Results for crystals that contain ruthenium: volume per atom and c-axis Drude plasma energy

Each row of the table is one of 9 crystals that contain ruthenium. The columns give the volume per atom and c-axis Drude plasma energy. All entries were obtained with PBEsol in VASP 6.6.1.

```
crystal,structure,volume per atom (Å³),c-axis Drude plasma energy (eV)
CoRu,P-3m1,12.00,6.80
CoIrRu2,P-6m2,12.85,5.88
PtRu,P4/mmm,14.12,9.34
NbPtRu2,P4/mmm,14.52,5.51
NbAlPtRu,P4mm,14.68,5.22
NbPtIrRu,P4mm,14.93,3.35
MgRu,WC type,14.97,5.00
AgPt2Ru,P3m1,14.99,4.09
RuS2,rutile,16.88,2.43
```

No crystal in the table exceeds the volume per atom of RuS2, which is 16.88 Å³. None falls below that of CoRu, which is 12.00 Å³. Crystals with a larger volume per atom mostly have a lower c-axis Drude plasma energy. PtRu and CoRu go against this tendency. PtRu has the larger volume per atom, 14.12 Å³ against 12.00 Å³. Yet its c-axis Drude plasma energy is higher, 9.34 eV against 6.80 eV.